Each row is one of 7 copper vacancies. The columns hold the defect formation energy and density of states near the Fermi level. We calculated them in VASP with PBEsol.

```
crystal	crystal structure	defect	defect formation energy (eV)	DOS within 0.4 eV of the Fermi level (states/eV per atom)
Cu3Au5	I4/mmm	Cu vacancy (next to 10 Au and 2 Cu), cell of 31 atoms	0.465	0.3
Al5Cu	P-3m1	Cu vacancy, cell of 47 atoms	0.611	0.4
Al3Cu	P-3m1	Cu vacancy, cell of 35 atoms	0.757	0.4
NaCu4S4	P-3m1	Cu vacancy (4-fold site), cell of 35 atoms	0.924	0.3
FeCu2Se2S	P3m1	Cu vacancy (next to 3 S), cell of 35 atoms	0.952	0.6
Al2Cu	antifluorite	Cu vacancy, cell of 23 atoms	1.048	0.3
Cu	hcp	Cu vacancy, +2% biaxial strain in the (0001) plane, cell of 35 atoms	1.212	0.3
```

The defect formation energy spans a range from 0.465 eV for the Cu vacancy in Cu3Au5 to 1.212 eV for the Cu vacancy in Cu. The density of states near the Fermi level and the defect formation energy do not follow each other in any clear way in this set.

Each defect is neutral. Its energy is counted for atoms exchanged with the pure elements.